### Crystals that contain gold, calculated volume per atom and density

The table lists volume per atom and density for 10 crystals that contain gold, calculated with PBEsol in SIESTA 5.4.2.

| crystal | structure | volume per atom (Å³) | density (g/cm³) |
|---|---|---|---|
| Mg6AuSb | Amm2 | 21.4 | 4.5 |
| CdAu2SnTe4 | I-42m | 32.8 | 7.2 |
| Y3Zn2Au | P4/mmm | 21.5 | 7.6 |
| CuAuSn8 | C222 | 24.5 | 8.2 |
| AuPd3Sn4 | C2/m | 20.6 | 10.0 |
| In7CuAu4 | P-43m | 22.7 | 10.1 |
| InAgAuPd | F-43m | 17.1 | 12.8 |
| Cu3Au2Sn | C2 | 15.1 | 12.9 |
| TaAu3 | P4/mmm | 17.2 | 18.6 |
| AuW | CsCl type | 16.4 | 19.3 |

Of all entries, AuW has the highest density, 19.3 g/cm³, and Mg6AuSb the lowest density, 4.5 g/cm³. A higher density generally goes with a smaller volume per atom here, though not in every case. CuAuSn8 and Mg6AuSb go against this: CuAuSn8 has the higher density (8.2 g/cm³ against 4.5 g/cm³) but the larger volume per atom (24.5 Å³ against 21.4 Å³). The higher density of CuAuSn8 comes from heavier atoms (121.0 u on average, against 58.1 u for Mg6AuSb), which more than make up for its larger volume per atom.